Listed below are 10 phosphorus-doped crystals together with their maximum gap near the Fermi level and distance to the site's neighbours, as obtained from calculations with PBEsol in VASP 6.6.1.

```json
[
  {"crystal": "NaCNO", "crystal structure": "R3m", "defect": "P-doped, cell of 32 atoms", "max. gap near the Fermi level (eV)": 3.26, "mean distance to neighbours (Å)": 1.59},
  {"crystal": "Si5SnC6", "crystal structure": "P31m", "defect": "P-doped, cell of 36 atoms", "max. gap near the Fermi level (eV)": 2.05, "mean distance to neighbours (Å)": 2.21},
  {"crystal": "Na3AsSe3", "crystal structure": "P2_13", "defect": "P-doped, cell of 28 atoms", "max. gap near the Fermi level (eV)": 1.85, "mean distance to neighbours (Å)": 2.30},
  {"crystal": "ZrPtSi", "crystal structure": "half-Heusler", "defect": "P-doped, cell of 24 atoms", "max. gap near the Fermi level (eV)": 1.38, "mean distance to neighbours (Å)": 2.66},
  {"crystal": "Zn2SeS", "crystal structure": "R3m", "defect": "P-doped, cell of 28 atoms", "max. gap near the Fermi level (eV)": 1.36, "mean distance to neighbours (Å)": 2.29},
  {"crystal": "GaN", "crystal structure": "zinc blende", "defect": "P-doped, cell of 32 atoms", "max. gap near the Fermi level (eV)": 1.27, "mean distance to neighbours (Å)": 2.22},
  {"crystal": "SiC", "crystal structure": "Cmc2_1", "defect": "P-doped, +2% biaxial strain in the (11-20) plane, cell of 32 atoms", "max. gap near the Fermi level (eV)": 1.00, "mean distance to neighbours (Å)": 2.18},
  {"crystal": "Cd2SeS", "crystal structure": "P3m1", "defect": "P-doped, cell of 36 atoms", "max. gap near the Fermi level (eV)": 0.54, "mean distance to neighbours (Å)": 2.48},
  {"crystal": "C", "crystal structure": "–", "defect": "P-doped, sheet, cell of 32 atoms", "max. gap near the Fermi level (eV)": 0.41, "mean distance to neighbours (Å)": 1.75},
  {"crystal": "Si7Sn", "crystal structure": "I-42m", "defect": "P-doped, cell of 32 atoms", "max. gap near the Fermi level (eV)": 0.25, "mean distance to neighbours (Å)": 2.34}
]
```

The largest distance to the site's neighbours in the table belongs to P-doped ZrPtSi (2.66 Å), whereas the smallest distance to the site's neighbours is found for P-doped NaCNO (1.59 Å). For the crystals considered here, the distance to the site's neighbours and the maximum gap near the Fermi level vary largely independently of each other.

The crystals P-doped Na3AsSe3 and P-doped Si7Sn have nearly the same distance to the site's neighbours (2.30 Å and 2.34 Å) but clearly different values of maximum gap near the Fermi level (1.85 eV and 0.25 eV). For the rest of the table the mean distance to the site's neighbours is 2.38 Å, whereas for the 4 crystals that contain carbon it is 1.93 Å.